Exercise: outward shift of the neighbours and maximum shift of a host atom for a set of silicon vacancies

Consider the following 9 silicon vacancies. Their outward shift of the neighbours and maximum shift of a host atom were calculated using GPAW 26.7.0 at the PBE level, and the results are given in the table.

| crystal | crystal structure | defect | mean outward shift of neighbours (Å) | max. shift of a host atom (Å) |
|---|---|---|---|---|
| Ti2SiGe | Pmmm | Si vacancy, cell of 31 atoms | 0.0 | 0.126 |
| Si3GeO8 | Cmmm | Si vacancy (site 1 of 2), cell of 23 atoms | 0.1 | 0.168 |
| Si11Ge | Cm | Si vacancy (site 9 of 11), cell of 35 atoms | -0.1 | 0.209 |
| Ge2SiN4 | Cc | Si vacancy, cell of 27 atoms | 0.1 | 0.245 |
| NbSi2C3 | P3m1 | Si vacancy (site 1 of 2), cell of 23 atoms | 0.2 | 0.276 |
| SiGe7 | Amm2 | Si vacancy, cell of 31 atoms | -0.2 | 0.310 |
| Si3C | P-4m2 | Si vacancy (next to 4 Si), cell of 31 atoms | -0.2 | 0.432 |
| Si10Ge12SnPb | P1 | Si vacancy (site 5 of 10), cell of 23 atoms | -0.3 | 0.485 |
| YTaSi2O8 | I-4m2 | Si vacancy (site 1 of 2), cell of 35 atoms | -0.3 | 0.536 |

Crystals with a larger maximum shift of a host atom tend, on the whole, to have a smaller outward shift of the neighbours. This does not hold for every pair. Although the maximum shift of a host atom of the Si vacancy in NbSi2C3 (0.276 Å) is larger than that of the Si vacancy in Ti2SiGe (0.126 Å), the outward shift of the neighbours of the Si vacancy in NbSi2C3 is larger: 0.2 Å against 0.0 Å.